**Calculated volume per atom and density for crystals of space group R-3m**

The table holds calculated volume per atom and density. It covers 6 crystals of space group R-3m. The calculations used r2SCAN in GPAW. Mean atomic mass comes from the chemical formula alone, not from the calculations.

| crystal | volume per atom (Å³) | mean atomic mass (u) | density (g/cm³) |
|---|---|---|---|
| Ta4NbC5 | 11.1 | 87.7 | 13.1 |
| MgTi4O8 | 11.3 | 26.4 | 3.9 |
| GeSn | 29.0 | 95.7 | 5.5 |
| AuBiSe2 | 24.4 | 141.0 | 9.6 |
| NaAgCl2 | 21.7 | 50.4 | 3.9 |
| ScGaN2 | 10.4 | 35.7 | 5.7 |

There is a positive tendency. Where the mean atomic mass is higher, the volume per atom is mostly larger too. Not every pair fits. For Ta4NbC5 the mean atomic mass is 87.7 u and the volume per atom is 11.1 Å³. For MgTi4O8 they are 26.4 u and 11.3 Å³. The volume per atom of Ta4NbC5 is smaller, although its mean atomic mass is higher. The volume per atom is largest for GeSn, 29.0 Å³, and smallest for ScGaN2, 10.4 Å³.